**Calculated minimum direct gaps of crystals of two elements**

This table gives calculated minimum direct gaps for 13 crystals of two elements. The calculations used PBEsol+SOC and were run in FLEUR. The calculations start from structures previously relaxed with r2SCAN. The chemical formula fixes the mean atomic mass, so this quantity requires no calculation.

```
crystal     structure  minimum direct gap (eV)  mean atomic mass (u)
Sr2Si    antifluorite                    0.267                 67.78
HfO2         P4_2/nmc                    4.641                 70.16
Li3N         P6_3/mmc                    2.168                  8.71
Li3As        P6_3/mmc                    1.657                 23.94
LaCl3           Fm-3m                    2.368                 61.31
NaI         rock salt                    3.174                 74.95
Li3P         P6_3/mmc                    2.065                 12.95
MgTe      zinc blende                    2.024                 75.95
SnO2         P4_2/nmc                    1.144                 50.24
SnS         rock salt                    0.167                 75.38
Ca2Si    antifluorite                    0.512                 36.08
CsI         rock salt                    3.482                129.91
BaO         rock salt                    1.964                 76.66
```

Of the crystals listed, HfO2 has the largest minimum direct gap, at 4.641 eV, and SnS has the smallest, at 0.167 eV. Within this set, the mean atomic mass does not follow the minimum direct gap in any recognizable way.